**Table of defect formation energy and outward shift of the neighbours for point defects in crystals that contain calcium**

The defect formation energy and outward shift of the neighbours in the following table are calculated values. They were obtained with MACE-MPA-0 in MACE for 13 point defects in crystals that contain calcium.

```
crystal     crystal structure                                                                      defect  defect formation energy (eV)  mean outward shift of neighbours (Å)
Ca4SbPO                  I4mm                                  Ca vacancy (6-fold site), cell of 34 atoms                         2.377                                   0.5
CaH2                     Pnma                                                Ca vacancy, cell of 23 atoms                         3.592                                   0.4
Ca3GeO                   Imma                                 Ca vacancy (11-fold site), cell of 29 atoms                         1.266                                   0.1
CaCO3                    R-3c                                                 O vacancy, cell of 29 atoms                         5.444                                  −0.3
CaFe2As2               I4/mmm                                                Fe vacancy, cell of 24 atoms                         0.187                                  −0.1
CaAg                     Cmcm                                                Ag vacancy, cell of 23 atoms                         0.146                                   0.0
CaPt3O4                 Pm-3n                                                Ca vacancy, cell of 31 atoms                         4.967                                   0.1
CaHg                     Cmmm  Ca-on-Hg antisite, +1% biaxial strain in the (110) plane, cell of 32 atoms                         2.478                                   0.2
CaF2                 fluorite                                                Ca vacancy, cell of 23 atoms                        13.573                                   0.2
SrCaCu2O4              P4/mmm                                                 O vacancy, cell of 31 atoms                         2.393                                   0.0
Ca3PI3                  Pm-3m                                           I-on-P antisite, cell of 28 atoms                        −1.072                                   0.4
Sr2CaTa3O9             P4/mmm                                  Ta vacancy (site 1 of 2), cell of 29 atoms                         0.558                                   0.1
CaLa2S4                 I-42d                                                 S vacancy, cell of 27 atoms                         3.783                                   0.0
```

The defect formation energy ranges from −1.072 eV for the I-on-P antisite in Ca3PI3 to 13.573 eV for the Ca vacancy in CaF2. The defect formation energy does not follow the outward shift of the neighbours in any clear way here.

The defect energies are for neutral defects, with atoms exchanged with the pure elements.